# Computed volume per atom and density of crystals of space group R3m that contain selenium

Here are 10 crystals of space group R3m that contain selenium. For each one we give the volume per atom and density, calculated with PBE+D3(BJ) in GPAW.

```json
[
  {"crystal": "InBiTeSe2", "volume per atom (Å³)": 28.34, "density (g/cm³)": 7.14},
  {"crystal": "Sc2TeSeS", "volume per atom (Å³)": 24.39, "density (g/cm³)": 4.47},
  {"crystal": "HfSeS", "volume per atom (Å³)": 22.89, "density (g/cm³)": 7.00},
  {"crystal": "InSbTe2Se", "volume per atom (Å³)": 28.84, "density (g/cm³)": 6.57},
  {"crystal": "HfTeSe", "volume per atom (Å³)": 26.77, "density (g/cm³)": 7.96},
  {"crystal": "Hg2TeSe", "volume per atom (Å³)": 32.28, "density (g/cm³)": 7.82},
  {"crystal": "In2TeSe", "volume per atom (Å³)": 31.77, "density (g/cm³)": 5.70},
  {"crystal": "WTeSe", "volume per atom (Å³)": 21.95, "density (g/cm³)": 9.85},
  {"crystal": "ZnPbTeSe", "volume per atom (Å³)": 31.21, "density (g/cm³)": 6.37},
  {"crystal": "TiTeSe", "volume per atom (Å³)": 23.62, "density (g/cm³)": 5.96}
]
```

There is no clear link between the volume per atom and the density here. To get the density, divide the mean atomic mass (in u) by the volume per atom (in Å³). Then multiply by 1.6605 for a result in g/cm³.